### Crystals of two elements: densities of states near the Fermi level

VASP 6.6.1 calculations with r2SCAN gave the densities of states near the Fermi level of the 10 crystals of two elements tabulated below. All calculations use structures relaxed earlier with PBE. The mean atomic mass is not calculated but follows from the formula.

\begin{tabular}{lrrr}
\hline
crystal & structure & DOS within 0.2 eV of the Fermi level (states/eV per atom) & mean atomic mass (u) \\
\hline
Si2Pb & P3m1 & 0.07 & 87.8 \\
LiAl & Fd-3m & 0.13 & 17.0 \\
TiRu & CsCl type & 0.23 & 74.5 \\
AgAu4 & R-3m & 0.27 & 179.2 \\
Al6Co & Immm & 0.31 & 31.5 \\
TiGe2 & Fddd & 0.34 & 64.4 \\
TaAs & P-62m & 0.34 & 127.9 \\
TiTe & NiAs type & 0.67 & 87.7 \\
PtRu2 & C2/c & 1.01 & 132.4 \\
V2Ni & antifluorite & 1.82 & 53.5 \\
\hline
\end{tabular}

The density of states near the Fermi level is highest for V2Ni and lowest for Si2Pb, at 1.82 states/eV per atom and 0.07 states/eV per atom. The mean atomic mass and the density of states near the Fermi level show no clear relation in this table.